## Band gaps of crystals that contain chlorine

VASP calculations with r2SCAN give the band gaps of the 8 crystals that contain chlorine listed here. The underlying crystal structures were obtained by relaxation with PBE. The mean atomic mass is not a calculated result but follows from the formula.

```
crystal    structure  band gap (eV)  mean atomic mass (u)
BaClF         P4/nmm            6.0                    64
K4NaCl5         R-3m            5.6                    36
LaCl3         P6_3/m            4.4                    61
CsSnPbCl5       Fmmm            3.5                    80
Ca6SbPCl6     P4/mmm            2.1                    43
Cd2AsCl         R-3m            0.0                    84
CdNiPCl        I-4m2            0.0                    59
Na4PNCl2        P3m1            0.0                    26
```

The 3 crystals that contain phosphorus have a mean band gap of 0.7 eV, against 3.9 eV for the rest. Here the mean atomic mass does not follow the band gap in any evident way. Whether every one of these crystals can be made is not shown by these calculations. Some exist only on paper.